# Table of volume per atom and density, crystals that contain indium

For 7 crystals that contain indium I calculated volume per atom and density with CHGNet 0.3.0+D3(BJ). The runs were done in the chgnet package, and the results are in the table. Mean atomic mass is fixed by composition and is listed for reference, not as a result.

| crystal | volume per atom (Å³) | mean atomic mass (u) | density (g/cm³) |
|---|---|---|---|
| In2O3 (Pbcn) | 12.57 | 55.53 | 7.3 |
| Sc3In3WO12 (R3) | 12.01 | 45.01 | 6.2 |
| AlGa4InN6 (Cm) | 11.89 | 42.06 | 5.9 |
| ScInCu2O4 (P-31m) | 13.19 | 43.86 | 5.5 |
| In2AsP (P3m1) | 26.67 | 83.88 | 5.2 |
| GaInAsP (Pm) | 23.73 | 72.61 | 5.1 |
| GaInS2 (P-3m1) | 23.29 | 62.17 | 4.4 |

The volume per atom of In2AsP is the largest in the set (26.67 Å³), and that of AlGa4InN6 is the smallest (11.89 Å³). Volume per atom tends to follow mean atomic mass: the entries with a higher mean atomic mass mostly show a larger volume per atom. In2O3 and ScInCu2O4 do not fit the tendency. The mean atomic mass of In2O3 is higher (55.53 u against 43.86 u), while its volume per atom is smaller (12.57 Å³ against 13.19 Å³). The 3 crystals that contain oxygen have a mean volume per atom of 12.59 Å³, the rest a mean of 21.39 Å³.